Point defects in crystals that contain cadmium: maximum gap near the Fermi level and change in volume per atom

For 12 point defects in crystals that contain cadmium, we calculate the maximum gap near the Fermi level and change in volume per atom with r2SCAN, running the calculations in VASP 6.6.1, and collect the results in the table below.

```
crystal	crystal structure	defect	max. gap near the Fermi level (eV)	change in volume (%)
ZnCdTe2	P3m1	12.5% As	1.23	-3.6
Cd2TeS	P3m1	25% Al	0.49	-2.5
Cd2SnO4	Pbam	Zn-doped, cell of 28 atoms	1.10	-1.8
ZnCd2HgTe4	P3m1	As-doped, cell of 32 atoms	0.59	-1.7
MgCdS2O8	Amm2	6.25% N	2.58	-1.1
MgCd4Te4Se	Cm	25% Sb	0.55	-0.5
Zn4Cd2Te3Se3	P3m1	16.7% Al	0.78	-0.1
ZnCd3Se2S2	Pmm2	12.5% As	1.10	0.6
Cd4SeS3	P3m1	6.25% In	0.97	1.1
CdZnS2	P3m1	Al-doped, cell of 36 atoms	1.83	1.1
CdS	zinc blende	Pb-doped, cell of 32 atoms	1.27	2.1
AlInCdO4	Imma	P-doped, cell of 28 atoms	0.51	4.0
```

The maximum gap near the Fermi level and the change in volume per atom show no clear relation in this table.